## Results for crystals that contain titanium: effective hole mass and band gap

The table lists effective hole mass and band gap for 17 crystals that contain titanium, calculated with r2SCAN in VASP 6.6.1. Structures used here come from an earlier relaxation with PBEsol. Unlike the other columns, the mean atomic mass does not come from the calculations but from the formula.

```
crystal           structure  hole mass (mₑ)  band gap (eV)  mean atomic mass (u)
TiNiSi         half-Heusler             1.0           0.87                    45
YTi2NbO8                I-4             1.9           2.86                    34
TiSi2O6                  C2             2.7           4.76                    22
Ti3Si3N8                P-6             1.8           2.26                    24
Li4Ti2SiSnO10         P-4m2             1.6           3.90                    24
ZrHf2TiS8               I-4             0.6           0.94                    63
CaZrTiPbO6               Pm             2.4           3.31                    48
La2TiO5                Pnma             2.2           3.88                    51
Hf2TiO6               P-3m1             0.7           2.30                    56
Li8TiO6                 R-3             1.3           3.84                    13
TiSnPb2O6              Amm2             0.6           2.68                    68
ZrTiSn2O6            P4/mmm             0.4           1.40                    47
TiNi2O4              spinel             1.6           1.87                    33
Cs2TiAg2Se4        P4_2/mcm             0.5           1.47                    94
Zr2HfTiS4O4              C2             0.4           0.84                    50
Sr2TiPbO6            P4/mmm             1.3           1.59                    53
TiSnPb2O6               R3m             0.8           2.97                    68
```

Crystals with a larger effective hole mass tend to have a larger band gap as well. The tendency does not hold for TiNi2O4 compared with TiSnPb2O6 (R3m). With effective hole mass values of 1.6 mₑ and 0.8 mₑ, their band gaps are 1.87 eV and 2.97 eV, so the band gap of TiNi2O4 is smaller. Separating the 3 crystals that contain hafnium from the others gives mean effective hole masses of 0.6 mₑ and 1.4 mₑ, respectively.